**Table of net spin moments per atom for crystals that contain calcium**

I calculated the net spin moments per atom of 8 crystals that contain calcium with r2SCAN, using VASP 6.6.1, and the table lists the results. Before these calculations I relaxed the crystal structures with a different method, PBE+U. I did not calculate the mean atomic mass: it follows from the formula alone.

```
crystal      structure  mean atomic mass (u)  net moment per atom (μB)
CaTaFeO5          C2/c                  44.6                      0.00
KCa2V3O10       P4/mmm                  27.0                      0.00
CaCrCoO4          Pnma                  30.7                      0.00
CaVO3             Pnma                  27.8                      0.00
CaV4O9            P4/n                  27.7                      0.28
Ca3MnSi2O8        C2/c                  25.7                      0.36
Ca2FeNi3O8          Pc                  31.4                      0.57
Sr2CaCr6O12        P-6                  34.3                      0.86
```

In this table the mean atomic mass and the net spin moment per atom show no clear relation.